**Values of minimum direct gap and density calculated for crystals of space group Imm2 that contain oxygen**

Listed below are the minimum direct gap and density of 14 crystals of space group Imm2 that contain oxygen, as calculated with r2SCAN using VASP 6.6.1. Unlike the other columns, the mean atomic mass is not obtained from the calculations but from the formula of each crystal.

```
crystal	minimum direct gap (eV)	mean atomic mass (u)	density (g/cm³)
SrCaHf2O6	4.8	58	7.3
LaYAl2O6	4.7	38	6.0
YNbO4	4.5	41	3.1
BaSrHf2O6	4.5	68	8.0
LaScAl2O6	4.2	33	5.4
BaSrZr2O6	4.1	50	5.8
HfSi2SnO8	3.7	40	6.6
ZrSi2GeO8	3.4	29	5.1
HfTiPb2O6	3.2	74	9.2
SiGe2SnO8	2.6	35	6.0
BaSrTi2O6	2.4	42	5.5
HfSi2PbO8	2.0	47	7.5
AlGaCu2O4	1.9	36	5.7
HfWSi2O8	0.7	46	7.7
```

Where the mean atomic mass is higher, the density is mostly higher too. One deviation from the trend is found when YNbO4 is compared with SiGe2SnO8: with a higher mean atomic mass (41 u against 35 u), YNbO4 nevertheless has a density that is lower (3.1 g/cm³ against 6.0 g/cm³). Although the atoms of YNbO4 are heavier, YNbO4 is the less dense of the two, because they take up more room (21.9 Å³ per atom against 9.6 Å³ for SiGe2SnO8). With 9.2 g/cm³, HfTiPb2O6 has the highest density of all crystals in the table, whereas the density of YNbO4 is lowest, at 3.1 g/cm³.